**Poisson's ratio, longitudinal speed of sound and electronic permittivity of crystals that contain barium**

Here you find 6 crystals that contain barium, each with its Poisson's ratio, longitudinal speed of sound and electronic permittivity. These numbers come from PBEsol calculations run in VASP.

\begin{tabular}{lrrr}
\hline
crystal & Poisson's ratio & longitudinal speed of sound (km/s) & electronic relative permittivity \\
\hline
K2BaGeO4 (I-4) & 0.42 & 3.7 & 2.95 \\
KBa2BrO6 (Fm-3m) & 0.31 & 5.0 & 3.90 \\
BaLa2ZrO6 (P2\_1/c) & 0.30 & 5.0 & 4.64 \\
BaSr2O3 (Cmcm) & 0.29 & 5.0 & 4.28 \\
BaSrHf2O6 (I-42m) & 0.24 & 6.1 & 4.59 \\
BaCaTi2O6 (Fm-3m) & 0.24 & 8.1 & 6.56 \\
\hline
\end{tabular}

On the whole, a higher longitudinal speed of sound tends to come with a higher electronic permittivity. BaSrHf2O6 and BaLa2ZrO6 go against this tendency. With a longitudinal speed of sound of 6.1 km/s, BaSrHf2O6 is above BaLa2ZrO6 (5.0 km/s), while the electronic permittivity of BaSrHf2O6, 4.59, is lower than that of BaLa2ZrO6, 4.64.